The table lists mean nearest-neighbour distance and maximum zone-centre phonon frequency without LO shift for 11 crystals of space group P3m1, calculated with r2SCAN+rVV10 in the unnamed code.

| crystal | mean nearest-neighbour distance (Å) | max. phonon at Γ, no LO shift (cm⁻¹) |
|---|---|---|
| CaZnO2 | 2.0223 | 533.43 |
| AlIn2P3 | 2.4500 | 437.10 |
| AlIn2As3 | 2.5360 | 360.66 |
| V2TeSe2S | 2.4858 | 344.91 |
| MgCdS2 | 2.4685 | 334.64 |
| AlIn2Sb3 | 2.7391 | 315.25 |
| ZrHf2Se5S | 2.6484 | 303.32 |
| Pt2TeSeS2 | 2.5213 | 278.08 |
| GaIn2Sb2As | 2.6484 | 216.13 |
| SnSbBr | 2.9396 | 172.47 |
| SnBiBr | 3.0975 | 142.81 |

The mean nearest-neighbour distance ranges from 2.0223 Å for CaZnO2 to 3.0975 Å for SnBiBr. The mean nearest-neighbour distance tends to fall as the maximum zone-centre phonon frequency without LO shift rises, with some exceptions. The comparison between AlIn2As3 and MgCdS2 breaks the pattern. The maximum zone-centre phonon frequency without LO shift is 360.66 cm⁻¹ for AlIn2As3 and 334.64 cm⁻¹ for MgCdS2, but the mean nearest-neighbour distance of AlIn2As3, 2.5360 Å, is larger than the 2.4685 Å found for MgCdS2. The mean nearest-neighbour distance grows steadily down the group: AlIn2P3 2.4500 Å, AlIn2As3 2.5360 Å, AlIn2Sb3 2.7391 Å.